**Net spin moment per atom and band gap on the k-point mesh for a set of crystals that contain sodium**

Listed below are the calculated net spin moment per atom and band gap on the k-point mesh of 14 crystals that contain sodium. The calculations were done with r2SCAN in VASP 6.6.1. All structures were taken from an earlier relaxation with PBE+U. Zero stands for any gap under 0.1 eV. Unlike the other columns, the mean atomic mass does not come from the calculations but simply from the formula.

<table>
<tr><th>crystal</th><th>structure</th><th>mean atomic mass (u)</th><th>net moment per atom (μB)</th><th>gap on the k-point mesh (eV)</th></tr>
<tr><td>NaCoCuO2</td><td>Pnma</td><td>35.5</td><td>0.600</td><td>0.0</td></tr>
<tr><td>Na2FeCuF6</td><td>P2_1/c</td><td>27.9</td><td>0.435</td><td>0.0</td></tr>
<tr><td>Rb2NaV3F12</td><td>R-3m</td><td>31.9</td><td>0.333</td><td>0.0</td></tr>
<tr><td>NaNiAg2F6</td><td>P1</td><td>41.1</td><td>0.300</td><td>0.0</td></tr>
<tr><td>KNa3Cr2F12</td><td>P-4m2</td><td>24.4</td><td>0.222</td><td>0.5</td></tr>
<tr><td>Na2FeSe2O8</td><td>C2/c</td><td>29.8</td><td>0.000</td><td>0.6</td></tr>
<tr><td>Na2V3MnO8</td><td>R3c</td><td>27.3</td><td>0.572</td><td>0.7</td></tr>
<tr><td>NaLi3V2F12</td><td>P1</td><td>20.8</td><td>0.111</td><td>0.8</td></tr>
<tr><td>Na5CoO4</td><td>Pmn2_1</td><td>23.8</td><td>0.000</td><td>0.8</td></tr>
<tr><td>Na4Mn3FeO8</td><td>P2/m</td><td>27.5</td><td>0.063</td><td>1.0</td></tr>
<tr><td>CsNa7Ni2O6</td><td>C2/m</td><td>31.7</td><td>0.000</td><td>1.0</td></tr>
<tr><td>Na2CrFeO4</td><td>Imma</td><td>27.2</td><td>0.000</td><td>1.2</td></tr>
<tr><td>Na2NiSiO4</td><td>Pc</td><td>24.6</td><td>0.250</td><td>1.8</td></tr>
<tr><td>NaLuCo2F8</td><td>I422</td><td>39.0</td><td>0.000</td><td>2.3</td></tr>
</table>

Looking down the table, one sees that the band gap on the k-point mesh mostly runs opposite to the net spin moment per atom: crystals with a larger net spin moment per atom usually have a smaller band gap on the k-point mesh. A comparison of Na2NiSiO4 with Na2FeSe2O8 runs against this tendency: Na2NiSiO4 has a larger net spin moment per atom (0.250 μB against 0.000 μB), and yet its band gap on the k-point mesh, 1.8 eV, is larger than the 0.6 eV of Na2FeSe2O8.